# A table of crystals of two elements with their volume per atom, density and formation energy

Below are 9 crystals of two elements. Their volume per atom, density and formation energy come from PET-OMat-S+D3(BJ) calculations carried out in UPET.

```
crystal            volume per atom (Å³)  density (g/cm³)  formation energy (eV/atom)
Al4C3 (R-3m)                      11.37              3.0                       -0.14
OsSe2 (Pnnm)                      18.47             10.4                       -0.22
SiC (P6_3mc)                      10.27              3.2                       -0.31
SnS2 (Pa-3)                       21.05              4.8                       -0.35
SiS2 (Pa-3)                       15.25              3.3                       -0.37
CdSe (wurtzite)                   28.73              5.5                       -0.55
ZnS (zinc blende)                 19.46              4.2                       -0.88
SbBr3 (C2/m)                      33.87              4.4                       -0.89
KCl (rock salt)                   30.71              2.0                       -2.23
```

Of all entries, Al4C3 has the highest formation energy (-0.14 eV/atom) and KCl has the lowest (-2.23 eV/atom). Comparing any two crystals, the one with the higher formation energy usually has the smaller volume per atom. The tendency does not hold for Al4C3 and SiC. Although Al4C3 has the higher formation energy, -0.14 eV/atom compared with -0.31 eV/atom, its volume per atom of 11.37 Å³ is larger than the 10.27 Å³ of SiC. Although the formation energy of ZnS (-0.88 eV/atom) is close to that of SbBr3 (-0.89 eV/atom), their volumes per atom differ clearly: 19.46 Å³ against 33.87 Å³.